**Calculated band gap, ionisation energy and electron affinity of films that contain lutetium**

Calculations with HSE06@PBE in GPAW 26.7.0 gave the band gap, ionisation energy and electron affinity of 10 films that contain lutetium. The table below shows the results. The calculations used structures relaxed beforehand with PBEsol.

| crystal | crystal structure | film | band gap (eV) | ionisation energy (eV) | electron affinity (eV) |
|---|---|---|---|---|---|
| LuNbO4(001) | P2/c | 10.4 Å | 5.44 | 8.52 | 3.08 |
| Lu2S3(0001) | R-3c | 6.0 Å | 2.80 | 5.42 | 2.62 |
| LuPO4(110) | I4_1/amd | 9.6 Å | 6.53 | 8.90 | 2.37 |
| Lu2Si2O7(110) | C2/m | 10.6 Å | 5.93 | 8.04 | 2.11 |
| Lu2O3(0001) | P-3m1 | 16.9 Å | 5.84 | 7.93 | 2.09 |
| LuF3(10-10) | P-3m1 | 13.4 Å | 9.50 | 11.22 | 1.73 |
| LuYO3(11-20) | P3m1 | 7.2 Å | 4.34 | 5.79 | 1.45 |
| LaLuY2O6(11-20) | P3m1 | 5.5 Å | 4.06 | 5.30 | 1.24 |
| LaLuO3(11-20) | P3m1 | 7.5 Å | 4.37 | 5.50 | 1.12 |
| KLuF4(11-20) | R-3m | 7.7 Å | 8.84 | 9.89 | 1.04 |

Of the crystals in the table, LuNbO4(001) has the largest electron affinity, at 3.08 eV. KLuF4(11-20) has the smallest, at 1.04 eV. These crystals show no clear trend in the electron affinity with the band gap.